Overview of ionisation energy, work function and electron affinity in single layers

We ran PBE calculations in VASP for 8 single layers, and the table shows the resulting ionisation energy, work function and electron affinity.

| crystal | ionisation energy (eV) | work function (eV) | electron affinity (eV) |
|---|---|---|---|
| VSe2 | 5.549 | 5.0 | 5.3 |
| Ta2NiSe5 | 5.110 | 5.0 | 4.9 |
| GeSe2 | 4.937 | 5.6 | 4.4 |
| Nb2WMoS8 | 5.844 | 6.0 | 5.8 |
| ZrHf3Te4Se4 | 4.792 | 4.8 | 4.8 |
| InSbTeSe2 | 5.221 | 5.5 | 5.0 |
| CdCoBr4 | 6.272 | 6.0 | 5.8 |
| HfTe2 | 4.789 | 4.7 | 4.7 |

There is a general trend in the table for the work function to be larger where the ionisation energy is higher. An example that goes the other way: the ionisation energy of VSe2 (5.549 eV) is higher than that of GeSe2 (4.937 eV), and still VSe2 has a smaller work function, 5.0 eV compared with 5.6 eV. Averaged over the 3 crystals that contain tellurium, the work function is 5.0 eV. For the remaining crystals it is 5.5 eV.